**Outward shift of the neighbours, defect formation energy and maximum shift of a host atom for a set of point defects in crystals that contain phosphorus**

This section reports outward shift of the neighbours, defect formation energy and maximum shift of a host atom of 11 point defects in crystals that contain phosphorus, computed with PBEsol in VASP.

| crystal | crystal structure | defect | mean outward shift of neighbours (Å) | defect formation energy (eV) | max. shift of a host atom (Å) |
|---|---|---|---|---|---|
| GaBP2 | P3m1 | B vacancy, cell of 35 atoms | -0.3 | 0.79 | 1.77 |
| GaInP2 | R3m | In vacancy, cell of 27 atoms | -0.4 | 3.70 | 0.48 |
| AlBP2 | R3m | Al vacancy, cell of 27 atoms | -0.3 | 2.19 | 0.45 |
| AlInP2 | P-4m2 | In-on-P antisite, cell of 32 atoms | 0.2 | 3.35 | 0.33 |
| Ga2SbP | P-4m2 | P-on-Sb antisite, +1% biaxial strain in the (001) plane, cell of 32 atoms | -0.2 | -0.58 | 0.20 |
| AlGa3P4 | P-43m | Al-on-P antisite, cell of 32 atoms | 0.1 | 3.49 | 0.16 |
| Ga2PN | P3m1 | Ga-on-P antisite (site 3 of 3), cell of 36 atoms | 0.0 | 2.06 | 0.14 |
| Ga4In2As3P3 | Cm | As-on-In antisite (next to 4 As), cell of 24 atoms | 0.0 | 1.40 | 0.10 |
| Al2GaInP4 | P3m1 | Ga vacancy, cell of 31 atoms | -0.1 | 4.17 | 0.10 |
| Nb2AsP | Cm | Nb vacancy (site 1 of 4), cell of 23 atoms | 0.0 | 4.31 | 0.09 |
| Al2Ga3P5 | R3m | Ga-on-Al antisite (site 1 of 2), cell of 30 atoms | 0.0 | 0.35 | 0.01 |

The defect formation energy ranges from -0.58 eV for the P-on-Sb antisite in Ga2SbP to 4.31 eV for the Nb vacancy in Nb2AsP. No clear relation between the defect formation energy and the outward shift of the neighbours is apparent in this table. The defects are neutral. Their energies refer to atoms exchanged with the pure elements.